Formation energy and mean nearest-neighbour distance for crystals that contain vanadium

For 11 crystals that contain vanadium, the table shows formation energy and mean nearest-neighbour distance. These are results of PBEsol calculations run in the unnamed plane-wave code.

| crystal | structure | formation energy (eV/atom) | mean nearest-neighbour distance (Å) |
|---|---|---|---|
| VCo4Ni3Si4 | Pm | −0.52 | 2.302 |
| TiTaVC3 | Imm2 | −0.72 | 2.122 |
| VPO4 | Cmmm | −2.10 | 1.740 |
| Ti3VC4 | I4/mmm | −0.83 | 2.114 |
| Zr2VMo2N5 | R3m | −1.07 | 2.142 |
| VW3N4 | P-6m2 | −0.59 | 2.136 |
| VPdPt | Fmm2 | −0.46 | 2.662 |
| VRh3 | P6_3/mmc | −0.41 | 2.629 |
| TaVCN | P3m1 | −0.75 | 2.128 |
| ZrV6N7 | R-3 | −1.24 | 1.939 |
| Zr2V2SiGe | P4mm | −0.78 | 2.603 |

- The mean nearest-neighbour distance ranges from 1.740 Å for VPO4 to 2.662 Å for VPdPt.
- As a rule, though with exceptions, a crystal with a higher formation energy here also has a larger mean nearest-neighbour distance.
- One exception: TiTaVC3 has a higher formation energy than Zr2VMo2N5, −0.72 eV/atom against −1.07 eV/atom, but a smaller mean nearest-neighbour distance, 2.122 Å against 2.142 Å.
- VW3N4 and Zr2V2SiGe give one more counter-example. With the higher formation energy of the two, −0.59 eV/atom against −0.78 eV/atom, VW3N4 still has the smaller mean nearest-neighbour distance: 2.136 Å against 2.603 Å.